**The maximum atomic spin moments of crystals that contain gold**

None of the values in this table are measured. The maximum atomic spin moments of these 10 crystals that contain gold come from PBEsol calculations carried out in GPAW. The mean atomic mass follows from the formula of each crystal and was not calculated.

<table>
<tr><th>crystal</th><th>mean atomic mass (u)</th><th>max. spin moment of an atom (μB)</th></tr>
<tr><td>Mn2InAu (P4/mmm)</td><td>105.4</td><td>3.410</td></tr>
<tr><td>Mn2GaAu (P4/mmm)</td><td>94.1</td><td>3.282</td></tr>
<tr><td>Mn2AlAu (P4/mmm)</td><td>83.5</td><td>3.272</td></tr>
<tr><td>FeAu7 (Fm-3m)</td><td>179.3</td><td>2.993</td></tr>
<tr><td>FeCoAuPd (Pmmm)</td><td>104.5</td><td>2.972</td></tr>
<tr><td>Cr4InAuSe8 (F-43m)</td><td>82.3</td><td>2.757</td></tr>
<tr><td>Mn2Al4CoAu (Pmmm)</td><td>59.2</td><td>2.202</td></tr>
<tr><td>VAu4 (I4/m)</td><td>167.8</td><td>1.655</td></tr>
<tr><td>Au3Mo (Fm-3m)</td><td>171.7</td><td>0.583</td></tr>
<tr><td>In8Co2AgAu (P422)</td><td>111.8</td><td>0.211</td></tr>
</table>

The maximum atomic spin moment runs from 0.211 μB for In8Co2AgAu up to 3.410 μB for Mn2InAu. If you look for a link between mean atomic mass and maximum atomic spin moment in these data, you will not find a clear one.